# Calculated minimum direct gap, electron affinity, ionisation energy and surface energy of films with (001) faces

We report here the minimum direct gap, electron affinity, ionisation energy and surface energy of 12 films with (001) faces, as calculated at the PBE level in ABINIT.

```
crystal       crystal structure    film  minimum direct gap (eV)  electron affinity (eV)  ionisation energy (eV)  surface energy (J/m²)
Hg(001)                     bcc   9.4 Å                     1.68                     4.2                    5.14                  0.089
AgBr(001)             rock salt   5.8 Å                     2.06                     4.5                    5.75                  0.096
TlI(001)              rock salt   3.6 Å                     2.70                     2.6                    5.31                  0.098
KBr(001)              rock salt   6.7 Å                     4.32                     1.6                    5.96                  0.101
Cs2CdF4(001)             I4/mmm  22.3 Å                     4.57                     1.5                    5.58                  0.109
RbH(001)              rock salt  15.1 Å                     2.99                     0.8                    3.50                  0.111
KF(001)               rock salt  16.3 Å                     5.18                     0.8                    5.98                  0.175
Sc2AlN3(001)             I4/mmm  19.6 Å                     0.17                     3.0                    3.12                  0.886
MgO(001)              rock salt  10.6 Å                     3.61                     1.7                    5.26                  0.893
TaNO(001)                P2_1/c   5.1 Å                     1.91                     4.6                    6.42                  1.318
TiGe2O6(001)                 C2   5.9 Å                     2.88                     5.0                    7.80                  1.433
LiAlO2(001)            P4_12_12   6.3 Å                     3.82                     2.5                    6.31                  1.539
```

Values of the minimum direct gap range from 0.17 eV for Sc2AlN3(001) to 5.18 eV for KF(001). In general, the minimum direct gap tends to be smaller where the electron affinity is larger. The comparison of TiGe2O6(001) with Sc2AlN3(001) runs counter to this trend. Although TiGe2O6(001) has the larger electron affinity of the two (5.0 eV against 3.0 eV), its minimum direct gap is larger (2.88 eV against 0.17 eV). Another departure from the tendency concerns KBr(001) and RbH(001), with electron affinity values of 1.6 eV and 0.8 eV and minimum direct gap values of 4.32 eV and 2.99 eV, respectively, so that the larger electron affinity is here accompanied by the larger minimum direct gap.